## Density of states near the Fermi level and maximum shift of a host atom for a set of point defects in crystals that contain silicon

For 12 point defects in crystals that contain silicon, the density of states near the Fermi level and maximum shift of a host atom were calculated with r2SCAN, using the unnamed code, and are collected in the table below.

```
crystal	crystal structure	defect	DOS within 0.4 eV of the Fermi level (states/eV per atom)	max. shift of a host atom (Å)
LiAlSi	P4/nmm	Li-on-Si antisite, cell of 24 atoms	0.191	0.4
Nb10Si6C	P-31m	Si vacancy, cell of 33 atoms	0.463	0.1
Si6GeC5	Pmm2	Ge interstitial, cell of 49 atoms	0.084	0.9
Si4Ge3SnC2	Cm	C vacancy (next to 2 Si), cell of 29 atoms	0.143	0.7
NiSi	P2_13	N interstitial, cell of 33 atoms	0.308	0.6
Si8Ge5Sn	R3m	Ge interstitial, cell of 43 atoms	0.123	1.7
Ti6SiGe2	P-62m	Ti-on-Ge antisite, cell of 54 atoms	0.670	0.1
TiSi	Pnma	C interstitial, cell of 33 atoms	0.398	0.2
TaWSi4	Cmmm	Si vacancy (next to 5 Si, 3 Ta and 2 W), cell of 35 atoms	0.318	0.1
LaFeSi	P4/nmm	Fe interstitial, cell of 25 atoms	0.779	0.3
VWSi2Ge2	Amm2	Ge-on-V antisite, cell of 36 atoms	0.288	0.1
TiSiGe	C2/c	Ge-on-Ti antisite, cell of 36 atoms	0.386	0.2
```

As a tendency, a higher density of states near the Fermi level goes with a smaller maximum shift of a host atom. A few crystals may depart from it. Compare the Fe interstitial in LaFeSi with the Si vacancy in TaWSi4: the density of states near the Fermi level is higher for the Fe interstitial in LaFeSi (0.779 states/eV per atom) than for the Si vacancy in TaWSi4 (0.318 states/eV per atom), while the maximum shift of a host atom of the Fe interstitial in LaFeSi (0.3 Å) is larger than that of the Si vacancy in TaWSi4 (0.1 Å). This is an exception to the tendency.